Calculations with LDA in VASP were made for 9 crystals that contain hafnium, and the electronic permittivity, birefringence and effective electron mass obtained from them are listed below. All structures used here had first been relaxed with r2SCAN. The mean atomic mass listed in the table followed from the formula alone, not from the calculations.

| crystal | structure | electronic relative permittivity | birefringence, extraordinary less ordinary index | electron mass (mₑ) | mean atomic mass (u) |
|---|---|---|---|---|---|
| MgHfO3 | R-3 | 3.96 | −0.151 | 1.974 | 50.16 |
| Sr2HfSiO6 | Fm-3m | 4.27 | 0.000 | 0.677 | 47.78 |
| HfGeO4 | I4_1/amd | 4.30 | 0.110 | 0.452 | 52.52 |
| Sr2HfGeO6 | Fm-3m | 4.34 | 0.000 | 0.373 | 52.24 |
| HfZn2SiO6 | R3 | 4.50 | −0.033 | 0.366 | 43.33 |
| HfZnO3 | R-3 | 4.72 | −0.127 | 0.399 | 58.37 |
| Sr3HfTiO7 | I4mm | 4.83 | −0.029 | 0.648 | 50.10 |
| HfZnGa2N4 | I-42m | 6.44 | 0.057 | 0.369 | 54.92 |
| HfSiS4 | I4_1/amd | 8.76 | 0.240 | 0.343 | 55.80 |

The largest effective electron mass in the table was that of MgHfO3, 1.974 mₑ, and the smallest was that of HfSiS4, 0.343 mₑ. As a tendency, the electronic permittivity decreased across the table as the effective electron mass increased.

This did not hold for Sr3HfTiO7 and Sr2HfGeO6. The effective electron mass of Sr3HfTiO7 was larger (0.648 mₑ against 0.373 mₑ), while its electronic permittivity was higher (4.83 against 4.34). With an effective electron mass of 0.373 mₑ for Sr2HfGeO6 and 0.369 mₑ for HfZnGa2N4, the two were almost equal in this respect, yet their electronic permittivity differed clearly, at 4.34 against 6.44.